With SevenNet-0 in SevenNet, the substitution energy, change in volume per atom and distance to the site's neighbours were calculated for 9 nitrogen-doped crystals. The results are listed in the table.

```
crystal     crystal structure                                                            defect  substitution energy (eV)  change in volume (%)  mean distance to neighbours (Å)
Si3SnO8                  Cmmm                                         N-doped, cell of 48 atoms                       4.7                  0.80                             1.87
SnO2                   rutile  N-doped, +2% biaxial strain in the (001) plane, cell of 24 atoms                       4.4                  0.63                             2.13
Ca2PtO4                  Pbam                                         N-doped, cell of 28 atoms                       3.6                  0.53                             2.04
Al2CuAgO4               P-6m2                                         N-doped, cell of 32 atoms                       4.4                  0.35                             1.90
HfTa2Nb2C5                R3m                                         N-doped, cell of 30 atoms                      -1.0                 -0.16                             2.30
Cr23C6                  Fm-3m                                         N-doped, cell of 29 atoms                      -0.3                 -0.28                             2.08
Ti4O5                    I4/m                                         N-doped, cell of 36 atoms                       1.9                 -0.36                             2.04
SiPbO3       cubic perovskite                                         N-doped, cell of 40 atoms                       3.8                 -0.44                             1.96
LaC2                   I4/mmm                                         N-doped, cell of 24 atoms                      -1.3                 -0.72                             1.33
```

Of all entries, the change in volume per atom of N-doped Si3SnO8 is largest (0.80 %). That of N-doped LaC2 is smallest (-0.72 %). A tendency is seen between substitution energy and change in volume per atom. Where the substitution energy is higher, the change in volume per atom is mostly larger too. Against this tendency, the change in volume per atom of N-doped SiPbO3 (-0.44 %) is smaller than that of N-doped HfTa2Nb2C5 (-0.16 %), although N-doped SiPbO3 has a higher substitution energy (3.8 eV against -1.0 eV). The crystals that contain oxygen number 6. A mean change in volume per atom of 0.25 % is found for them, against -0.39 % for the rest.